I computed the volume per atom and density of 16 crystals that contain oxygen at the PBE level with the unnamed plane-wave code, and the table below summarizes the values. Unlike the other columns, the mean atomic mass was not calculated but obtained from the formula.

```
crystal    structure  mean atomic mass (u)  volume per atom (Å³)  density (g/cm³)
La2O        I4_1/amd                    98                 24.36             6.68
CdHg2O3           C2                    94                 16.86             9.22
LaNbO           P4mm                    83                 17.40             7.88
Zn5BiO          F222                    79                 18.62             7.03
HfO2            P2_1                    70                 12.05             9.67
Li3Ta2O       P4/mmm                    66                 17.62             6.26
Zn4As3O         R-3m                    63                 17.65             5.91
Sr4O3         P6/mmm                    57                 39.48             2.39
GaIn15O24         C2                    54                 13.40             6.74
MgCd2SO2      I4/mmm                    52                 16.51             5.25
SnO2         P-42_1m                    50                 12.58             6.63
Zn2CdO3       P6_3mc                    49                 13.71             5.88
Cu2O           Pn-3m                    48                 13.24             5.98
Mg2Zn3O       P6/mmm                    43                 16.27             4.43
SiO2        P4_12_12                    20                 15.28             2.18
LiAl2O3        P-3m1                    18                 14.59             2.07
```

The mean atomic mass and the density mostly rise together in this table: a higher mean atomic mass usually goes with a higher density. The tendency does not hold for Sr4O3 and Cu2O. The mean atomic mass of Sr4O3 is higher (57 u, against 48 u for Cu2O). Its density is lower (2.39 g/cm³, against 5.98 g/cm³). I attribute the lower density of Sr4O3 to the space its atoms occupy. Its volume per atom is 39.48 Å³, while that of Cu2O is 13.24 Å³, and this difference more than offsets the higher mean atomic mass of Sr4O3. I also find the tendency broken for La2O and HfO2. Here La2O has a mean atomic mass of 98 u and HfO2 one of 70 u, so the mean atomic mass of La2O is higher, but the density of La2O is lower, at 6.68 g/cm³ against 9.67 g/cm³. Density is the mean atomic mass divided by the volume per atom. The volume per atom is 24.36 Å³ for La2O and 12.05 Å³ for HfO2, so La2O ends up less dense even though its atoms are heavier. In this set, the density is highest for HfO2 and lowest for LiAl2O3.